### Results for crystals of three elements: band gaps

We calculate band gaps for 9 crystals of three elements with G0W0@PBE, using VASP, and list them below. All structures were relaxed with r2SCAN before these calculations. Mean atomic masses come from the chemical formulas, not from the calculations.

\begin{tabular}{lrrr}
\hline
crystal & structure & band gap (eV) & mean atomic mass (u) \\
\hline
RbBrO3 & R3m & 6.4 & 43 \\
YAlO3 & P6\_3/mmc & 5.6 & 33 \\
HfSnO4 & Pnc2 & 4.6 & 60 \\
Hf3SiO8 & Immm & 4.4 & 58 \\
HfTiO4 & P-4m2 & 4.0 & 48 \\
Hf2SnO6 & P-3m1 & 3.9 & 64 \\
BiSeI & Pnma & 2.3 & 138 \\
GaAlAs2 & R3m & 1.7 & 62 \\
NaAgSe & P4/nmm & 0.9 & 70 \\
\hline
\end{tabular}

Of all entries, NaAgSe shows the smallest band gap, 0.9 eV, and RbBrO3 the largest band gap, 6.4 eV. As a rule, where the band gap is larger, the mean atomic mass is lower. Compare HfSnO4 with HfTiO4: the band gap of HfSnO4 is larger at 4.6 eV (against 4.0 eV), but its mean atomic mass of 60 u is higher than the 48 u of HfTiO4. Crystals that contain oxygen (6 in the table) average 4.8 eV in band gap, against 1.6 eV for the others.